## Crystals that contain calcium: computed heat capacity at 300 K, longitudinal speed of sound and elastic constant C12

Below are the heat capacity at 300 K, longitudinal speed of sound and elastic constant C12 of 12 crystals that contain calcium. These were computed, not measured. We used PET-OMAD-S as run in UPET 0.3.1.

\begin{tabular}{lrrr}
\hline
crystal & isobaric heat capacity at 300 K (J/(K·mol of atoms)) & longitudinal speed of sound (km/s) & C12 (GPa) \\
\hline
CaSnB2O6 (R-3) & 16.2 & 6.9 & 93 \\
CaIrSi3 (I4mm) & 22.9 & 5.0 & 90 \\
CaMgC2O6 (R-3) & 15.8 & 7.3 & 71 \\
CaMg2N2 (P-3m1) & 20.0 & 8.5 & 69 \\
CaCu5 (P6/mmm) & 24.2 & 4.8 & 65 \\
CaSi2 (P4\_332) & 22.2 & 5.7 & 61 \\
CaPd2Si2 (I4/mmm) & 23.5 & 5.2 & 58 \\
CaPd (CsCl type) & 24.8 & 3.8 & 53 \\
CaGaSnH (P3m1) & 20.8 & 4.0 & 36 \\
Ca3TlN (Pm-3m) & 23.6 & 4.4 & 35 \\
Ca2Bi (I4/mmm) & 24.8 & 3.6 & 16 \\
Ca2As (I4/mmm) & 24.8 & 5.1 & 14 \\
\hline
\end{tabular}

Elastic constant C12 and heat capacity at 300 K tended to move in opposite directions. A higher elastic constant C12 usually came with a lower heat capacity at 300 K. An exception appeared with CaCu5. Its elastic constant C12 of 65 GPa exceeded the 36 GPa of CaGaSnH. Its heat capacity at 300 K of 24.2 J/(K·mol of atoms) was nonetheless higher than that of CaGaSnH, which was 20.8 J/(K·mol of atoms). CaSnB2O6 had the highest elastic constant C12 in the table, 93 GPa. Ca2As had the lowest, 14 GPa.